Below are 8 nickel-doped crystals. The density of states near the Fermi level and distance to the site's neighbours in the table come from PBEsol calculations run in VASP 6.6.1.

```
crystal    crystal structure                                                               defect  DOS within 0.4 eV of the Fermi level (states/eV per atom)  mean distance to neighbours (Å)
Co3Si               P6_3/mmc                                           Ni-doped, cell of 24 atoms                                                       1.34                            2.433
LaCoCuSi2              I-4m2                                           Ni-doped, cell of 25 atoms                                                       0.67                            2.366
Al4RhRu3               Im-3m                                           Ni-doped, cell of 32 atoms                                                       0.65                            2.563
Al4CuRh                 I422                                           Ni-doped, cell of 24 atoms                                                       0.40                            2.497
Li2InAg                F-43m                                           Ni-doped, cell of 32 atoms                                                       0.34                            2.673
CoCuSi4                 R-3m                                           Ni-doped, cell of 24 atoms                                                       0.30                            2.345
Pt2Si                   Fmmm  Ni-doped, +1.2% biaxial strain in the (110) plane, cell of 24 atoms                                                       0.29                            2.668
Al5Rh2              P6_3/mmc                                           Ni-doped, cell of 28 atoms                                                       0.20                            2.463
```

The extremes of the distance to the site's neighbours are Ni-doped Li2InAg at 2.673 Å and Ni-doped CoCuSi4 at 2.345 Å. Sorting by distance to the site's neighbours does not put the density of states near the Fermi level in any recognizable order. Of these crystals, 3 contain cobalt. Their mean distance to the site's neighbours is 2.381 Å, while the others have a mean of 2.573 Å.